Calculations with LDA in Quantum ESPRESSO 7.5 provided the minimum direct gaps of the 12 crystals of four elements collected in the following table. The calculations rest on crystal structures obtained beforehand by relaxation with PBE. The mean atomic mass given in the table is not a result of the calculations. It follows directly from the chemical formula.

```
crystal     structure  mean atomic mass (u)  minimum direct gap (eV)
CsSnPbCl5        Fmmm                 79.51                    3.052
ZrAl2PbO6       I-42m                 44.84                    2.853
ZrTi2Pb3O9       P4mm                 63.50                    2.760
LaYSc2O6       P4/mmm                 41.37                    2.524
Y2GaInO6        P-6m2                 45.83                    2.385
ZrTiPb2O6        Amm2                 64.95                    2.224
KScSn2O6         Amm2                 41.75                    1.538
Sc2AlInN4        P2/m                 35.97                    1.436
YScIn2N4         Fmmm                 52.44                    1.260
Al3BP2N2           Pm                 22.71                    0.674
Pb5Te3SeS        I4mm                152.98                    0.464
TaNbAu2S6      Pmc2_1                 86.02                    0.168
```

The minimum direct gap ranges from 0.168 eV for TaNbAu2S6 to 3.052 eV for CsSnPbCl5. No evident connection between the minimum direct gap and the mean atomic mass can be discerned in these data. The 6 crystals that contain oxygen have a mean minimum direct gap of 2.381 eV, while the remaining crystals have a mean of 1.176 eV.